## Calculated surface energy and mean nearest-neighbour distance for films with (101) faces

Below are surface energy and mean nearest-neighbour distance of 17 films with (101) faces. All values were calculated with PET-MAD-S 1.6 in UPET 0.3.1.

| crystal | crystal structure | film | surface energy (J/m²) | mean nearest-neighbour distance (Å) |
|---|---|---|---|---|
| TiNb2Mo3(101) | P4/mmm | 12.0 Å | 2.78 | 2.683 |
| Al3Cu2(101) | I4/mmm | 8.2 Å | 1.35 | 2.521 |
| Al2Cu(101) | I4/mcm | 3.8 Å | 1.25 | 2.457 |
| BaCu2As2(101) | I4/mmm | 7.9 Å | 0.68 | 2.586 |
| Zr2Rh(101) | I4/mcm | 8.4 Å | 1.87 | 2.662 |
| ZrO2(101) | P4_2/nmc | 5.9 Å | 1.22 | 2.072 |
| SrCu2As2(101) | I4/mmm | 3.9 Å | 0.82 | 2.481 |
| PtGe4(101) | P4/nbm | 3.8 Å | 0.55 | 2.496 |
| BaZn2P2(101) | I4/mmm | 7.6 Å | 0.72 | 2.552 |
| Nb8Au(101) | I4/mmm | 12.7 Å | 2.37 | 2.740 |
| KInTe2(101) | I4/mcm | 5.7 Å | 0.18 | 3.006 |
| Ta2Ni(101) | I4/mcm | 3.8 Å | 2.86 | 2.501 |
| SnF2(101) | P4_12_12 | 8.6 Å | 0.15 | 2.091 |
| Ta2Co(101) | I4/mcm | 5.8 Å | 3.01 | 2.481 |
| BaRu2As2(101) | I4/mmm | 7.8 Å | 1.34 | 2.591 |
| Ti2N(101) | I4_1/amd | 11.2 Å | 2.55 | 2.002 |
| Mn2B(101) | I4/mcm | 4.8 Å | 3.87 | 2.059 |

In this set, mean nearest-neighbour distance does not follow surface energy in any clear way. KInTe2(101) has the largest mean nearest-neighbour distance at 3.006 Å. Ti2N(101) has the smallest mean nearest-neighbour distance at 2.002 Å.